Results for crystals of two elements: mean nearest-neighbour distance and density of states near the Fermi level

The table covers 8 crystals of two elements. Their mean nearest-neighbour distance and density of states near the Fermi level were obtained from calculations with PBEsol in VASP 6.6.1.

```
crystal  structure  mean nearest-neighbour distance (Å)  DOS within 0.2 eV of the Fermi level (states/eV per atom)
Fe3Si        Pm-3n                                2.287                                                      0.812
Ni3As     P6_3/mmc                                2.492                                                      0.899
Cu8Ru       I4/mmm                                2.515                                                      0.681
Au3P         P-3m1                                2.597                                                      0.301
CoAg3         Cmmm                                2.644                                                      0.795
Zr2Rh       I4/mcm                                2.777                                                      1.365
TaNb2       I4/mmm                                2.826                                                      1.346
MgCd2         C2/m                                3.022                                                      0.280
```

In the table, Fe3Si has the smallest mean nearest-neighbour distance, 2.287 Å, and MgCd2 the largest, 3.022 Å. In this set, knowing the density of states near the Fermi level gives no useful indication of the mean nearest-neighbour distance.